For 11 crystals of space group Fmm2, the table gives the band gaps as LAK calculations in VASP 6.6.1 yield them. The structures we use had previously been relaxed with a different method, PBE. The formula alone determines the mean atomic mass, so this column is not a calculated result.

| crystal | mean atomic mass (u) | band gap (eV) |
|---|---|---|
| TaWMo | 153.6 | 0.000 |
| ZnRh2Ge3 | 81.5 | 0.000 |
| CdRh2Ge3 | 89.4 | 0.000 |
| InRh2Ge3 | 89.8 | 0.000 |
| AlGaIn2Sb4 | 101.7 | 0.491 |
| Cs2SnI3Br3 | 111.7 | 0.985 |
| AlGaIn2As4 | 78.3 | 1.001 |
| AlGaIn2N4 | 47.8 | 1.419 |
| AlGaIn2P4 | 56.3 | 2.133 |
| Cd3Br3ClF2 | 72.3 | 2.796 |
| Cd3BrCl3F2 | 62.4 | 3.196 |

The band gap shows no steady trend as one element descends its group: AlGaIn2N4 1.419 eV, AlGaIn2P4 2.133 eV, AlGaIn2As4 1.001 eV, AlGaIn2Sb4 0.491 eV. The table shows a tendency for the band gap to decrease as the mean atomic mass increases. Compare Cs2SnI3Br3 with ZnRh2Ge3: the mean atomic mass of Cs2SnI3Br3, 111.7 u, exceeds that of ZnRh2Ge3, 81.5 u, yet the band gap of Cs2SnI3Br3, 0.985 eV, is larger than the 0.000 eV of ZnRh2Ge3. A mean band gap of 2.326 eV characterizes the 3 crystals that contain bromine, while the remaining crystals average 0.630 eV. Whether all of these crystals can be made is a question that calculations of this kind do not answer, and some of them exist only on paper.